Computed distance to the site's neighbours, change in volume per atom and density of states near the Fermi level for point defects in crystals that contain mercury

Below are the distance to the site's neighbours, change in volume per atom and density of states near the Fermi level of 10 point defects in crystals that contain mercury. All values were calculated with r2SCAN in VASP.

```
crystal    crystal structure                      defect  mean distance to neighbours (Å)  change in volume (%)  DOS within 0.4 eV of the Fermi level (states/eV per atom)
Ba2CuHgO4             P4/mmm  Au-doped, cell of 32 atoms                           2.0397                  3.10                                                       0.11
Hg4Pt                  Im-3m                    12.5% Mg                           2.6077                 -1.60                                                       0.19
Cr2HgS4               spinel  In-doped, cell of 28 atoms                           2.4802                  0.51                                                       0.22
Ag3Hg             Cu3Au type  Ga-doped, cell of 32 atoms                           2.9023                 -0.77                                                       0.26
LiHg               CsCl type  Pb-doped, cell of 32 atoms                           2.9108                  1.87                                                       0.30
HgPd                  P4/mmm                      25% Au                           2.9524                  2.76                                                       0.33
NaHg                    Cmcm                      25% Cd                           3.3685                 -3.88                                                       0.38
LaZnHg2              Heusler  Sn-doped, cell of 32 atoms                           3.2483                  1.19                                                       0.42
KHg2                    Imma  La-doped, cell of 24 atoms                           3.7632                 -3.88                                                       0.56
ZrHg3             Cu3Au type  Sn-doped, cell of 32 atoms                           3.2136                  1.64                                                       0.62
```

A larger distance to the site's neighbours tended to go with a higher density of states near the Fermi level. NaHg with 25% Cd and Sn-doped ZrHg3 went against this. NaHg with 25% Cd had the larger distance to the site's neighbours, 3.3685 Å against 3.2136 Å, but its density of states near the Fermi level, 0.38 states/eV per atom, was lower than the 0.62 states/eV per atom of Sn-doped ZrHg3. The distance to the site's neighbours ranged from 2.0397 Å for Au-doped Ba2CuHgO4 to 3.7632 Å for La-doped KHg2.